Each row is one of 8 films with (001) faces. The columns give the surface energy, minimum direct gap and ionisation energy. These are calculated values, obtained with PBEsol in GPAW.

| crystal | crystal structure | film | surface energy (J/m²) | minimum direct gap (eV) | ionisation energy (eV) |
|---|---|---|---|---|---|
| SnTe2(001) | Pa-3 | 14.9 Å | 0.144 | 0.45 | 4.21 |
| LiMgN(001) | Pnma | 10.0 Å | 2.021 | 0.59 | 2.90 |
| SnO2(001) | Pbcn | 7.9 Å | 1.587 | 0.74 | 7.29 |
| BiS2(001) | C2/m | 13.2 Å | 0.205 | 1.28 | 4.91 |
| BaSeS3(001) | P2_1/m | 6.8 Å | 0.181 | 1.29 | 4.95 |
| ZnWO4(001) | P2/c | 4.9 Å | 0.701 | 3.86 | 7.86 |
| NaBr(001) | rock salt | 8.9 Å | 0.145 | 4.26 | 6.38 |
| BaBr2(001) | Pnma | 4.9 Å | 0.141 | 5.15 | 7.38 |

The table shows a trend. Where the minimum direct gap is larger, the ionisation energy is mostly higher. Compare BaSeS3(001) and SnO2(001). BaSeS3(001) has the larger minimum direct gap, 1.29 eV against 0.74 eV. But its ionisation energy is lower, 4.95 eV against 7.29 eV. The largest minimum direct gap belongs to BaBr2(001) (5.15 eV). The smallest minimum direct gap belongs to SnTe2(001) (0.45 eV).